# Calculated formation energy and mean nearest-neighbour distance of crystals of two elements

For 19 crystals of two elements, the formation energy and mean nearest-neighbour distance were calculated with MACE-MPA-0. The calculations were performed with MACE, and the results are collected in the table.

| crystal | formation energy (eV/atom) | mean nearest-neighbour distance (Å) |
|---|---|---|
| Y2O3 (Pbcn) | -3.6413 | 2.2494 |
| Mo2P3 (P-6m2) | -0.5075 | 2.3160 |
| Ag3P (ReO3 type) | 0.2434 | 2.4059 |
| MnFe3 (P-6m2) | 0.0434 | 2.4353 |
| MnFe2 (C2/m) | 0.0460 | 2.4415 |
| Fe2Pt (C2/m) | -0.0797 | 2.5825 |
| AlIr (R-3m) | -0.6286 | 2.5891 |
| Cu3Pd (P6_3/mmc) | -0.0964 | 2.5994 |
| Fe3Pd5 (Pmm2) | -0.0571 | 2.6386 |
| Rh5Re3 (Pmm2) | -0.0990 | 2.6831 |
| RuRe (P3m1) | -0.0454 | 2.6898 |
| ThCu2 (P6/mmm) | -0.2066 | 2.7248 |
| NbV (CsCl type) | 0.0523 | 2.7333 |
| Ta2Sb (P6_3/mmc) | 0.2076 | 2.7779 |
| NiAg9 (P-6m2) | 0.0755 | 2.8512 |
| TaTe4 (P4/mcc) | -0.3101 | 2.8935 |
| Ag2Bi (P6/mmm) | 0.0988 | 2.9591 |
| YbMg2 (P6_3/mmc) | -0.0923 | 3.2460 |
| LaMg (CsCl type) | -0.1169 | 3.4335 |

The formation energy is highest for Ag3P (0.2434 eV/atom) and lowest for Y2O3 (-3.6413 eV/atom). A systematic dependence of the mean nearest-neighbour distance on the formation energy cannot be identified from these data.